Crystals that contain aluminium: calculated band gaps

The table lists the band gaps of 14 crystals that contain aluminium, as calculated with PBE+D3 in CP2K. Before the values were calculated, the structures were relaxed with PBEsol. The values of mean atomic mass were obtained from the formula, not from the calculations.

| crystal | band gap (eV) | mean atomic mass (u) |
|---|---|---|
| AlInHgSe4 (I-4) | 0.990 | 94 |
| AlGa7Sb8 (P-4m2) | 0.256 | 93 |
| AlGaIn2Se6 (R3) | 0.000 | 80 |
| AlGaAg2Se2S2 (P-4) | 1.109 | 67 |
| Al2SbAs (P3m1) | 0.306 | 63 |
| AlInAsP (P3m1) | 0.854 | 62 |
| AlGaIn2P4 (Cm) | 1.135 | 56 |
| AlGaIn4N6 (Pm) | 0.206 | 53 |
| AlCu (R-3m) | 0.000 | 45 |
| Al2InP3 (I-4m2) | 1.634 | 44 |
| Al3GaIn2N6 (Cm) | 1.676 | 39 |
| Al4InP5 (R3m) | 1.154 | 38 |
| Ga3AlN4 (Cc) | 2.445 | 37 |
| Al2SiO5 (P-1) | 5.691 | 20 |

Where the band gap is larger, the mean atomic mass is mostly lower. Against the trend, a larger band gap is found for AlInHgSe4 than for AlCu (0.990 eV and 0.000 eV), whereas the mean atomic mass of AlInHgSe4 is higher: 94 u, compared with 45 u.